The table lists 7 crystals of two elements with their maximum atomic spin moment, density of states near the Fermi level and degree of spin polarisation near the Fermi level, calculated with PBEsol in Elk. Relaxation of the structures had been done with LDA in advance.

```
crystal           max. spin moment of an atom (μB)  DOS within 0.2 eV of the Fermi level (states/eV per atom)  degree of spin polarisation (%)
MnSe (rock salt)                              3.85                                                      0.654                            29.11
MnTe (rock salt)                              3.80                                                      0.781                            42.39
MnPt (CsCl type)                              3.65                                                      0.668                            37.90
MnS (rock salt)                               3.48                                                      0.713                            26.58
MnAl (CsCl type)                              1.73                                                      1.000                            82.87
MnFe (CsCl type)                              1.60                                                      1.080                            54.42
CrN (rock salt)                               1.39                                                      0.901                            30.80
```

The degree of spin polarisation near the Fermi level and the density of states near the Fermi level tend to increase together. MnSe and MnS run against this. MnSe has the higher degree of spin polarisation near the Fermi level (29.11 % against 26.58 %), but its density of states near the Fermi level, 0.654 states/eV per atom, is lower than the 0.713 states/eV per atom of MnS.